### Computed formation energy and density of states near the Fermi level, crystals that contain ruthenium

The table lists formation energy and density of states near the Fermi level for 11 crystals that contain ruthenium, calculated with PBEsol in VASP 6.6.1. The mean atomic mass is not a calculated result. It follows from the formula.

```
crystal     structure  formation energy (eV/atom)  DOS within 0.2 eV of the Fermi level (states/eV per atom)  mean atomic mass (u)
GaRu3        P6_3/mmc                       0.072                                                       1.42                  93.2
CuRu             Cmmm                       0.422                                                       1.28                  82.3
RuMo             Pmma                       0.055                                                       1.22                  98.5
Nb2Co3Ru3       P-4m2                      −0.160                                                       1.08                  83.2
Ru3CN2           Amm2                       0.597                                                       0.70                  57.2
Nb4Ru2CN        P-3m1                      −0.517                                                       0.67                  75.0
ZrNb2RuSi4         Pm                      −0.644                                                       0.59                  61.3
NiRu2Si6       I4/mmm                      −0.389                                                       0.45                  47.7
ZrRu2Si2       I4/mmm                      −0.810                                                       0.43                  69.9
Mg3RuC4          Immm                       0.209                                                       0.38                  27.8
RuWO5            Amm2                      −1.646                                                       0.25                  52.1
```

Of all entries, GaRu3 has the highest density of states near the Fermi level at 1.42 states/eV per atom, while RuWO5 has the lowest at 0.25 states/eV per atom. Where the density of states near the Fermi level is higher, the mean atomic mass is higher in most cases. The comparison between Ru3CN2 and ZrRu2Si2 breaks the pattern. The density of states near the Fermi level is 0.70 states/eV per atom for Ru3CN2 and 0.43 states/eV per atom for ZrRu2Si2, but the mean atomic mass of Ru3CN2, 57.2 u, is lower than the 69.9 u found for ZrRu2Si2. The 3 crystals that contain silicon have a mean density of states near the Fermi level of 0.49 states/eV per atom. The others average 0.88 states/eV per atom.